For 9 crystals that contain titanium I computed the density of states near the Fermi level and Fermi velocity with PBE in CP2K, and the results are collected in the table below. Before these calculations, all structures had been relaxed with PBEsol.

```
crystal           DOS within 0.2 eV of the Fermi level (states/eV per atom)  mean Fermi velocity (×10⁵ m/s)
TiCu (CsCl type)                                                        1.8                            2.06
TiNiRuW (F-43m)                                                         1.1                            2.23
LiTiTe2 (P-3m1)                                                         0.5                            2.92
TiAl (WC type)                                                          1.2                            2.96
TiAlNiRh (P4mm)                                                         0.8                            3.03
LiTiSe2 (P-3m1)                                                         0.6                            3.45
TiMoN2 (P-3m1)                                                          0.3                            3.71
LiTiS2 (P-3m1)                                                          0.5                            3.82
TiMoC2 (R-3m)                                                           0.3                            5.40
```

Crystals with a higher Fermi velocity tend to have a lower density of states near the Fermi level, though the trend is not strict. This does not hold for TiAlNiRh and LiTiTe2: the Fermi velocity of TiAlNiRh is higher (3.03 ×10⁵ m/s compared with 2.92 ×10⁵ m/s), but its density of states near the Fermi level is higher, 0.8 states/eV per atom against 0.5 states/eV per atom.